## Maximum shift of a host atom, defect formation energy and outward shift of the neighbours of point defects in crystals that contain sulfur

The table lists the maximum shift of a host atom, defect formation energy and outward shift of the neighbours of 20 point defects in crystals that contain sulfur, calculated with PET-MAD-S 1.6+D3(BJ) in UPET 0.3.1.

| crystal | crystal structure | defect | max. shift of a host atom (Å) | defect formation energy (eV) | mean outward shift of neighbours (Å) |
|---|---|---|---|---|---|
| HfSeS | P3m1 | Hf vacancy (site 5 of 5), cell of 44 atoms | 0.9 | 7.7 | −0.211 |
| WMo3Se2S6 | Pmm2 | S-on-Mo antisite (next to 2 S and 4 Se), cell of 24 atoms | 0.1 | 5.5 | 0.061 |
| ZnCdSeS | P3m1 | Cd vacancy, cell of 35 atoms | 0.2 | 3.9 | −0.210 |
| W4SeS7 | Cm | S vacancy (site 3 of 7), cell of 23 atoms | 0.1 | 3.8 | 0.032 |
| WMoSe2S2 | P3m1 | Se vacancy (next to 3 W), cell of 23 atoms | 0.0 | 3.2 | 0.018 |
| GaCuSeS | I2_12_12_1 | Se vacancy, cell of 31 atoms | 0.6 | 2.8 | 0.004 |
| Mo4Te2Se3S3 | Pm | Se vacancy (site 1 of 3), cell of 23 atoms | 0.1 | 2.6 | 0.048 |
| CdHgSeS | P3m1 | Hg vacancy, cell of 35 atoms | 0.3 | 2.0 | −0.290 |
| HfSn3SeS7 | P3m1 | S vacancy (site 3 of 7), cell of 35 atoms | 0.6 | 1.9 | 0.077 |
| GeSnSe3S | P3m1 | Se-on-Sn antisite, cell of 24 atoms | 0.0 | 1.7 | −0.013 |
| InSb3S6 | R3m | S vacancy (site 1 of 6), cell of 29 atoms | 0.4 | 1.5 | −0.244 |
| SnS2 | – | Sn-on-S antisite, sheet, cell of 36 atoms | 0.6 | 1.5 | 0.124 |
| BaS3 | P-42_1m | Ba vacancy, cell of 31 atoms | 0.2 | 0.7 | 0.009 |
| GaS | R-3m | Ga vacancy, +2.4% biaxial strain in the (0001) plane, cell of 63 atoms | 1.2 | 0.7 | −0.597 |
| W4MoSe5S5 | Cm | Se-on-S antisite (site 4 of 5), cell of 30 atoms | 0.1 | 0.6 | 0.012 |
| Al2SeS | R3m | Se-on-S antisite, cell of 28 atoms | 0.1 | 0.5 | 0.050 |
| BiSbTe2S | R3m | Sb-on-Bi antisite, cell of 35 atoms | 0.1 | 0.3 | 0.000 |
| TiSn2Se3S3 | P3m1 | Se-on-S antisite (site 2 of 3), cell of 36 atoms | 0.0 | 0.3 | 0.024 |
| Zr2HfS6 | P-3m1 | Hf-on-Zr antisite, cell of 36 atoms | 0.0 | 0.0 | −0.018 |
| Mo3Se2S4 | – | S-on-Se antisite, sheet, cell of 36 atoms | 0.1 | −0.4 | −0.009 |

Of all entries, the Sn-on-S antisite in SnS2 has the largest outward shift of the neighbours (0.124 Å) and the Ga vacancy in GaS the smallest (−0.597 Å). Across this table, outward shift of the neighbours and maximum shift of a host atom are not clearly related. The energies given are for neutral defects whose atoms come from or go to the pure elements.